### Lattice parameter a and density of crystals of space group P-3m1 that contain nitrogen

We calculated the lattice parameter a and density of 11 crystals of space group P-3m1 that contain nitrogen with PET-OMAD-S, using UPET. The results are collected in the table.

```
crystal,a (Å),density (g/cm³)
Hf2TaC2N,3.196,13.9
Hf2VN3,3.138,11.9
ZrTa2N3,3.129,12.6
HfTi2C2N,3.097,8.3
HfTiTaN3,3.091,12.0
HfMoN2,2.944,11.7
ZrMoN2,2.931,8.2
Ti8Mo4CN3,2.897,6.6
Ti3WN4,2.855,8.3
NbMo3N4,2.846,9.1
TiMoN2,2.841,7.4
```

Of the crystals in the table, Hf2TaC2N had the highest density (13.9 g/cm³) and Ti8Mo4CN3 the lowest density (6.6 g/cm³). On the whole, the lattice parameter a tended to be larger where the density was higher.

The trend did not hold for NbMo3N4 and ZrMoN2: NbMo3N4 had the higher density (9.1 g/cm³, against 8.2 g/cm³ for ZrMoN2), but its lattice parameter a, 2.846 Å, was smaller than that of ZrMoN2, 2.931 Å. The trend also failed for HfMoN2 and HfTi2C2N. Although HfMoN2 had a higher density than HfTi2C2N (11.7 g/cm³ vs. 8.3 g/cm³), the lattice parameter a of HfMoN2 (2.944 Å) was smaller than that of HfTi2C2N (3.097 Å). The density rose steadily along TiMoN2 7.4 g/cm³, ZrMoN2 8.2 g/cm³, HfMoN2 11.7 g/cm³, a series in which one element was replaced by the next one down its group.